The table below lists the mean nearest-neighbour distance, ionisation energy and band gap of 14 films that contain sulfur, all of which were calculated with r2SCAN in VASP.

```
crystal,crystal structure,film,mean nearest-neighbour distance (Å),ionisation energy (eV),band gap (eV)
ZrSO(100),P4/nmm,3.6 Å,2.2650,6.694,2.40
SnS2(001),Fd-3m,7.9 Å,2.5161,6.210,1.36
Cd5HgS6(010),Cm,12.6 Å,2.5021,6.103,1.63
GaCuS2(110),I-42d,3.8 Å,2.2128,5.936,2.62
CdHg4S5(100),Imm2,8.3 Å,2.4872,5.877,1.17
Cd4Te2SeS(11-20),R3m,11.0 Å,2.6497,5.666,1.58
ZnPbS2(11-20),R3m,7.8 Å,2.3995,5.324,2.01
CdBiS2Br(100),C2/m,6.6 Å,2.5782,5.222,1.13
TlS(101),I4/mcm,5.1 Å,2.6923,5.132,1.69
InCuSeS(010),Cc,11.9 Å,2.3508,5.130,0.78
KSbS2(001),C2/c,5.8 Å,2.6017,5.003,1.70
NaLuS2(11-20),R-3m,5.8 Å,2.6415,4.786,2.18
Ca3SeS2(11-20),P-6m2,10.0 Å,2.7564,4.596,2.45
RbYS2(11-20),R-3m,6.1 Å,2.8184,4.263,2.17
```

Among these crystals, ZrSO(100) has the highest ionisation energy, at 6.694 eV, while RbYS2(11-20) has the lowest, at 4.263 eV. On the whole, crystals with a larger mean nearest-neighbour distance tend to have a lower ionisation energy, although the trend is not without exceptions. Against this trend, SnS2(001) combines a larger mean nearest-neighbour distance than InCuSeS(010) (2.5161 Å versus 2.3508 Å) with an ionisation energy that is higher (6.210 eV versus 5.130 eV).